Crystals that contain sulfur: Fermi velocity and density of states near the Fermi level

Below are the Fermi velocity and density of states near the Fermi level of 8 crystals that contain sulfur. None of these numbers are measured. They come from revPBE calculations done in FLEUR MaX-R8.1. Before these calculations, the structures had been relaxed with a different method, PBEsol. The mean atomic mass is listed for reference. It is fixed by the formula rather than computed.

| crystal | mean Fermi velocity (×10⁵ m/s) | mean atomic mass (u) | DOS within 0.2 eV of the Fermi level (states/eV per atom) |
|---|---|---|---|
| LuS (NiAs type) | 4.69 | 104 | 0.6 |
| CrCdTeS (P3m1) | 3.47 | 81 | 0.5 |
| MnCrTeS (P3m1) | 2.71 | 67 | 0.5 |
| CuS (P4_2/mmc) | 6.31 | 48 | 0.4 |
| LiTiS2 (P-3m1) | 3.82 | 30 | 0.5 |
| MnCoS (half-Heusler) | 2.41 | 49 | 0.6 |
| LuS (rock salt) | 9.51 | 104 | 0.4 |
| LuS (zinc blende) | 6.10 | 104 | 0.5 |

The density of states near the Fermi level and the Fermi velocity broadly run in opposite directions here. A higher density of states near the Fermi level usually means a lower Fermi velocity, though not in every case. The trend does not hold everywhere. LuS (NiAs type) has a higher density of states near the Fermi level than MnCrTeS (0.6 states/eV per atom vs. 0.5 states/eV per atom), and still its Fermi velocity (4.69 ×10⁵ m/s) is higher than that of MnCrTeS (2.71 ×10⁵ m/s). Of all the entries, LuS (rock salt) comes out with the highest Fermi velocity (9.51 ×10⁵ m/s) and MnCoS with the lowest (2.41 ×10⁵ m/s). Averaged over the 3 entries that contain lutetium, the Fermi velocity is 6.77 ×10⁵ m/s, compared with 3.74 ×10⁵ m/s for the remaining ones.